For 10 crystals that contain strontium, the band gaps given here were calculated with PBE, using GPAW 26.7.0. The crystal structures had been relaxed with PBEsol before these calculations. The mean atomic mass follows from the formula, so it is not a calculated result.

```
crystal	structure	band gap (eV)	mean atomic mass (u)
Sr2ZrTiO6	Fm-3m	2.515	41.03
Sr2ZrTiO6	P4mm	2.622	41.03
SrZrO3	Imma	3.671	45.37
Sr2HfTiO6	Fm-3m	2.595	49.76
Sr2ZrHfO6	I4/m	3.941	54.09
Sr2HfRuO6	I4/m	0.000	55.08
SrSnPCl	R3m	1.303	68.19
BaSrGa4Te8	C2	0.217	108.90
SrTaTe3	P6_3/mmc	0.000	130.27
SrMnPb2	P4/nmm	0.000	139.24
```

As a rule, though with some exceptions, the crystals with the larger band gaps have the lower mean atomic masses. Not every pair follows the pattern. For Sr2ZrHfO6 and Sr2ZrTiO6 (Fm-3m), the band gaps are 3.941 eV and 2.515 eV, so Sr2ZrHfO6 has the larger band gap, yet the mean atomic masses are 54.09 u and 41.03 u, and the mean atomic mass of Sr2ZrHfO6 is the higher one. Likewise, BaSrGa4Te8 has a larger band gap than Sr2HfRuO6 (0.217 eV and 0.000 eV), and yet the mean atomic mass of BaSrGa4Te8, 108.90 u, is higher than that of Sr2HfRuO6, 55.08 u. Averaged over the 4 crystals that contain zirconium, the band gap is 3.187 eV, compared with 0.686 eV for the rest. These results do not establish that every crystal listed can be made. Some of them are known only from calculations.